Results for films that contain platinum, density of states near the Fermi level and work function

All 6 films that contain platinum in the table were run with optB86b-vdW in VASP, and the columns give density of states near the Fermi level and work function. Structures came from an earlier relaxation with r2SCAN.

```
crystal        crystal structure    film  DOS within 0.2 eV of the Fermi level (states/eV per atom)  work function (eV)
AlPt(001)                  P2_13   9.7 Å                                                        0.3               4.694
PdPtSiGe(100)             Pmn2_1   7.2 Å                                                        0.4               4.832
CoPtSiGe(100)             Pmn2_1   7.0 Å                                                        0.7               4.906
PtIrSiGe(010)             Pmn2_1  11.0 Å                                                        0.6               4.943
NiPtRu2(110)                Pmmm   8.7 Å                                                        1.6               5.484
CoPt3(111)            Cu3Au type   8.8 Å                                                        1.6               5.567
```

- For AlPt(001) the work function is 4.694 eV, the smallest in the set, whereas CoPt3(111) reaches 5.567 eV, the largest.
- By and large, the work function is larger for crystals whose density of states near the Fermi level is higher.
- CoPtSiGe(100) goes against this: its density of states near the Fermi level is higher than that of PtIrSiGe(010) (0.7 states/eV per atom against 0.6 states/eV per atom), yet its work function is smaller, 4.906 eV against 4.943 eV.